# Crystals of space group P4/mmm that contain oxygen, with calculated formation energies

The table listed the formation energies of 14 crystals of space group P4/mmm that contain oxygen, calculated with PBEsol in GPAW. The mean atomic mass was not a calculated result. It followed directly from the chemical formula.

```
crystal      mean atomic mass (u)  formation energy (eV/atom)
La2ScTiO6                    46.7                      −3.331
Ba2HfTiO6                    59.7                      −3.286
BaSrTa2O6                    68.3                      −2.949
BaSr2Nb3O9                   49.0                      −2.947
SrCaZrSnO6                   43.4                      −2.758
Sr2SiGeO6                    37.2                      −2.581
Sr4Fe3MoO12                  40.3                      −2.234
SrCrO2                       42.9                      −2.141
Ba2LaCu3O6                   58.4                      −1.903
Sr3Fe2CuO6                   44.5                      −1.902
SrCdO2                       58.0                      −1.884
BaGeSO2                      54.8                      −1.500
Sc2SnPbO6                    51.2                      −1.315
MnNiO2                       36.4                      −0.864
```

Of the crystals listed, MnNiO2 had the highest formation energy, −0.864 eV/atom, and La2ScTiO6 had the lowest formation energy, −3.331 eV/atom. In these data, the mean atomic mass did not follow the formation energy in any recognisable way. The formation energy was almost equal for Sr3Fe2CuO6 (−1.902 eV/atom) and SrCdO2 (−1.884 eV/atom), whereas the mean atomic mass was distinctly different (44.5 u and 58.0 u).